# Films that contain selenium, computed band gap and surface energy

For 10 films that contain selenium, the band gap and surface energy were calculated in FLEUR MaX-R8.1 with PBEsol. The results are tabulated here.

| crystal | crystal structure | film | band gap (eV) | surface energy (J/m²) |
|---|---|---|---|---|
| AgSe(110) | zinc blende | 12.4 Å | 0.000 | 0.322 |
| ScSe(001) | rock salt | 13.5 Å | 0.000 | 0.448 |
| YSe(001) | rock salt | 17.1 Å | 0.000 | 0.535 |
| SnSe(110) | rock salt | 8.4 Å | 0.629 | 0.312 |
| Cd2SeS(110) | P4/mmm | 5.5 Å | 0.661 | 0.278 |
| Pb2SeS(110) | P4/mmm | 12.0 Å | 0.978 | 0.237 |
| Sn2TeSe(11-20) | R-3m | 4.3 Å | 1.052 | 0.250 |
| CdSe(110) | zinc blende | 10.8 Å | 1.216 | 0.344 |
| BaSe(001) | rock salt | 16.4 Å | 1.799 | 0.333 |
| Mg2SeS(010) | Pmmn | 21.3 Å | 1.892 | 0.440 |

Across these crystals, the band gap does not follow the surface energy in any clear way. For ScSe(001) and Mg2SeS(010) the surface energy agrees closely (0.448 J/m², 0.440 J/m²), while the band gap differs clearly (0.000 eV, 1.892 eV).